The table lists bulk modulus and volume per atom for 11 crystals of space group Im-3m, calculated with PET-MAD-S 1.6 in UPET 0.3.1.

| crystal | bulk modulus (GPa) | volume per atom (Å³) |
|---|---|---|
| Cs3RbAu4 | 12 | 37.5 |
| YBi3Cl12 | 36 | 38.8 |
| Y3BiCl12 | 38 | 37.4 |
| Mg3ScAg4 | 70 | 18.7 |
| Sc4CuAu3 | 99 | 19.0 |
| Al4Rh3Ru | 185 | 13.3 |
| Nb3W5 | 185 | 16.7 |
| Al4Co3Ru | 189 | 11.9 |
| Ta3W5 | 197 | 16.6 |
| V3W5 | 214 | 15.0 |
| TiV3Rh12 | 233 | 13.5 |

The volume per atom ranges from 11.9 Å³ for Al4Co3Ru to 38.8 Å³ for YBi3Cl12. A larger volume per atom generally goes with a lower bulk modulus here, though not in every case. An exception: Ta3W5 has a larger volume per atom than Al4Rh3Ru (16.6 Å³ against 13.3 Å³), yet its bulk modulus is higher (197 GPa against 185 GPa). V3W5 is another exception: its volume per atom is larger than that of Al4Co3Ru (15.0 Å³ against 11.9 Å³), yet its bulk modulus, 214 GPa, is higher than the 189 GPa of Al4Co3Ru. Down the group, the volume per atom shows no steady trend: V3W5 15.0 Å³, Nb3W5 16.7 Å³, Ta3W5 16.6 Å³.